**Maximum atomic spin moments for a set of crystals of four elements**

The following table gathers 16 crystals of four elements, together with their maximum atomic spin moments as calculated at the LDA level in VASP 6.6.1. All calculations start from structures that were relaxed with PBEsol in a previous step. Keep in mind that the mean atomic mass needs no calculation at all: the formula alone determines it.

\begin{tabular}{lrrr}
\hline
crystal & structure & max. spin moment of an atom (μB) & mean atomic mass (u) \\
\hline
HfVSiC & R3m & 0.0 & 67.38 \\
Co3RuSi3Ge & R3 & 0.2 & 54.34 \\
Ba2ZrRuO6 & P4/mmm & 0.4 & 56.29 \\
CeCu2SiGe & I4mm & 0.4 & 73.59 \\
CoNiMo2Si2 & R-3m & 0.6 & 60.95 \\
CoNiCu4Ag2 & P4/nmm & 1.3 & 73.44 \\
TaAl3Co6Ni2 & Pmm2 & 1.3 & 61.07 \\
Sr2ZrRuO6 & I4/m & 1.4 & 46.35 \\
TiCrCN & Cm & 1.4 & 31.47 \\
Sr2NiWO6 & I4/m & 1.5 & 51.38 \\
NaMnFeAs2 & Cmme & 1.6 & 56.72 \\
CoNi2Pd4Pt & R3m & 1.9 & 99.63 \\
CoCuRh4O8 & F-43m & 2.3 & 47.29 \\
FeGe2Te2Se & P1 & 2.7 & 89.21 \\
Sr3Fe2Br2O5 & I4/mmm & 2.9 & 51.20 \\
Mn3Ni7PdPt & Pmmm & 3.1 & 73.10 \\
\hline
\end{tabular}

The maximum atomic spin moment ranges from 0.0 μB for HfVSiC up to 3.1 μB for Mn3Ni7PdPt. If you compare the mean atomic mass with the maximum atomic spin moment, you will not find a consistent pattern in this table. For the 4 crystals in the table that contain silicon, the maximum atomic spin moment averages 0.3 μB. The other crystals have a mean maximum atomic spin moment of 1.8 μB. Although the mean atomic mass of CoNiCu4Ag2 (73.44 u) is close to that of Mn3Ni7PdPt (73.10 u), the maximum atomic spin moment is 1.3 μB for CoNiCu4Ag2 and 3.1 μB for Mn3Ni7PdPt.